## Poisson's ratio, elastic constant C33 and longitudinal speed of sound of crystals that contain gallium, calculated

Scope: 8 crystals that contain gallium. Quantities: Poisson's ratio, elastic constant C33 and longitudinal speed of sound. All were calculated with SevenNet-0 in SevenNet 0.13.0.

| crystal | structure | Poisson's ratio | C33 (GPa) | longitudinal speed of sound (km/s) |
|---|---|---|---|---|
| Sc2AlGa2N5 | R3m | 0.309 | 431.9 | 7.960 |
| GaBP2 | P-4m2 | 0.350 | 159.1 | 6.125 |
| La2ScGaO6 | P-6m2 | 0.350 | 197.8 | 6.110 |
| AlGa2P3 | P3m1 | 0.331 | 120.7 | 5.730 |
| GaInAs2 | I-42d | 0.311 | 66.8 | 3.805 |
| NbGa10Mo | R-3 | 0.438 | 155.3 | 3.686 |
| AlGaInSb3 | P3m1 | 0.348 | 64.6 | 3.477 |
| GaSbO4 | P3_121 | 0.277 | 67.1 | 3.120 |

The longitudinal speed of sound of Sc2AlGa2N5 is the highest in the set (7.960 km/s). The longitudinal speed of sound of GaSbO4 is the lowest (3.120 km/s). Crystals with a higher longitudinal speed of sound mostly have a higher elastic constant C33 as well. The trend fails for GaBP2 and La2ScGaO6. Of the two, GaBP2 has the higher longitudinal speed of sound, at 6.125 km/s against 6.110 km/s. Yet its elastic constant C33 of 159.1 GPa is lower than the 197.8 GPa of La2ScGaO6.